This table collects calculated volume per atom, density and band gap for 15 crystals of space group Cm. The method throughout is rVV10, and the program is VASP. Unlike the other columns, the mean atomic mass was not calculated but simply taken from the formula.

| crystal | volume per atom (Å³) | density (g/cm³) | mean atomic mass (u) | band gap (eV) |
|---|---|---|---|---|
| AlB2PN2 | 13.7 | 2.181 | 17.9 | 1.43 |
| AlB2AsN2 | 14.5 | 2.896 | 25.3 | 1.11 |
| TiS2 | 19.5 | 3.176 | 37.3 | 0.00 |
| AlGa3P4 | 21.1 | 3.544 | 45.0 | 1.49 |
| Pd2SiGeS6 | 21.6 | 3.891 | 50.6 | 1.02 |
| AlIn3P4 | 25.1 | 4.090 | 61.9 | 0.74 |
| TiSn2TeSeS4 | 25.2 | 4.535 | 68.9 | 0.00 |
| Ge7SnTe4 | 30.3 | 5.194 | 94.8 | 0.00 |
| Ge3Sn5Te4 | 34.5 | 5.305 | 110.2 | 0.00 |
| NbO2 | 12.6 | 5.499 | 41.6 | 0.00 |
| CuSnO2 | 15.4 | 5.773 | 53.6 | 0.00 |
| Sb3As | 31.3 | 5.833 | 110.1 | 0.00 |
| W4Te3S5 | 21.7 | 8.138 | 106.5 | 0.70 |
| PtSeS | 20.6 | 8.239 | 102.0 | 0.00 |
| W4TeSe7 | 22.2 | 8.823 | 118.0 | 0.87 |

The highest density in the table belongs to W4TeSe7 (8.823 g/cm³). The lowest density belongs to AlB2PN2 (2.181 g/cm³). Broadly, the density follows the mean atomic mass: a higher mean atomic mass mostly goes with a higher density.

One exception is AlIn3P4. Its mean atomic mass is higher than that of NbO2 (61.9 u against 41.6 u), yet its density is lower (4.090 g/cm³ against 5.499 g/cm³). AlIn3P4 has heavier atoms than NbO2 and is still less dense. The larger volume per atom of AlIn3P4, 25.1 Å³ compared with 12.6 Å³, accounts for this, since density is mean atomic mass divided by volume per atom. Ge7SnTe4 and CuSnO2 likewise go against the tendency. Of the two, Ge7SnTe4 has the higher mean atomic mass (94.8 u, compared with 53.6 u for CuSnO2), and still its density of 5.194 g/cm³ is lower than the 5.773 g/cm³ of CuSnO2. The lower density of Ge7SnTe4 compared with CuSnO2, despite its heavier atoms, comes from the space each atom occupies: 30.3 Å³ for Ge7SnTe4, against 15.4 Å³ for CuSnO2. For the 4 crystals that contain aluminium, the mean density comes to 3.178 g/cm³. The remaining crystals give a mean of 5.855 g/cm³.